Band gaps of crystals of space group I-42m, as calculated

For 13 crystals of space group I-42m we calculated the band gaps with PBE in Quantum ESPRESSO, and the table collects the results. Unlike the other columns, the mean atomic mass is fixed by the formula alone.

| crystal | mean atomic mass (u) | band gap (eV) |
|---|---|---|
| Cu3AsSe4 | 72.68 | 0.0 |
| Ga4As3N | 64.71 | 0.0 |
| TlAg2AsO4 | 69.88 | 1.6 |
| Zr3GeO8 | 39.52 | 4.1 |
| La2CrO6 | 47.31 | 2.4 |
| ZnGa2S4 | 47.58 | 1.8 |
| Cu2HgI4 | 119.33 | 0.5 |
| LiLaSn2O6 | 47.93 | 1.9 |
| Rb3NbO8 | 39.78 | 2.8 |
| SrCaRu2O6 | 42.58 | 0.0 |
| Zr3HfIn6Au6 | 145.18 | 0.0 |
| BaRu2PbO6 | 64.27 | 0.0 |
| ZnAg2PbS4 | 77.07 | 0.0 |

The 7 crystals that contain oxygen have a mean band gap of 1.8 eV. For the rest, the mean is 0.4 eV. If you sort by band gap, the mean atomic mass tends to drop as you go along. It is a tendency, not a strict rule. TlAg2AsO4 and SrCaRu2O6 go against the trend. TlAg2AsO4 has the larger band gap of the two (1.6 eV versus 0.0 eV), but its mean atomic mass of 69.88 u is higher than the 42.58 u we get for SrCaRu2O6. There is a further exception when you compare Cu2HgI4 with Ga4As3N. The band gap of Cu2HgI4 is larger (0.5 eV versus 0.0 eV). Its mean atomic mass is nevertheless higher, 119.33 u against 64.71 u for Ga4As3N.